For 7 crystals of space group R3m, the band gap, elastic constant C12 and formation energy have been calculated with r2SCAN, using VASP 6.6.1. The results are collected in the table below.

```
crystal     band gap (eV)  C12 (GPa)  formation energy (eV/atom)
CsClO3                5.9      13.43                     -0.8530
RbClO3                5.7      14.44                     -0.8386
KClO3                 5.6      14.97                     -0.8279
AlCdAsSe              1.6      40.87                     -0.6784
MgHg3Se2S2            0.0      42.68                     -0.5436
Al3GaBiAs3            0.0      41.73                     -0.3721
GaHgSbS               0.0      31.51                     -0.2862
```

A larger band gap is, for the most part, accompanied by a lower elastic constant C12. One departure from the trend concerns AlCdAsSe and GaHgSbS. With a band gap of 1.6 eV, AlCdAsSe lies above GaHgSbS at 0.0 eV, but its elastic constant C12, 40.87 GPa, is higher than that of GaHgSbS, 31.51 GPa. In the series KClO3 14.97 GPa, RbClO3 14.44 GPa, CsClO3 13.43 GPa, only one element changes, moving down a single group of the periodic table, and the elastic constant C12 falls at each step.